**Calculated linear thermal expansion coefficient at 300 K, Grüneisen parameter and mean nearest-neighbour distance across crystals that contain chromium**

For 10 crystals that contain chromium, the table gives the linear thermal expansion coefficient at 300 K, Grüneisen parameter and mean nearest-neighbour distance that VASP yields at the PBEsol level.

| crystal | structure | linear thermal expansion at 300 K (×10⁻⁶/K) | Grüneisen parameter at 300 K | mean nearest-neighbour distance (Å) |
|---|---|---|---|---|
| CaCrO4 | I4_1/amd | 8 | 0.835 | 1.77 |
| V3Cr | Fm-3m | 8 | 1.571 | 2.53 |
| CrSi2 | P6_222 | 8 | 1.646 | 2.45 |
| CrSi2 | P6_422 | 8 | 1.646 | 2.45 |
| VCr3 | Fm-3m | 6 | 1.530 | 2.46 |
| CrMo | CsCl type | 6 | 1.662 | 2.58 |
| CrMo3 | Fm-3m | 6 | 1.693 | 2.65 |
| CrB | Cmcm | 5 | 1.511 | 1.95 |
| CrB | I4_1/amd | 5 | 1.520 | 1.95 |
| CrW3 | Fm-3m | 5 | 1.723 | 2.67 |

Where the Grüneisen parameter is larger, the mean nearest-neighbour distance is usually larger too. One exception involves CrSi2 (P6_222) and V3Cr. The Grüneisen parameter of CrSi2 (P6_222) is larger (1.646 against 1.571), but its mean nearest-neighbour distance is smaller (2.45 Å against 2.53 Å).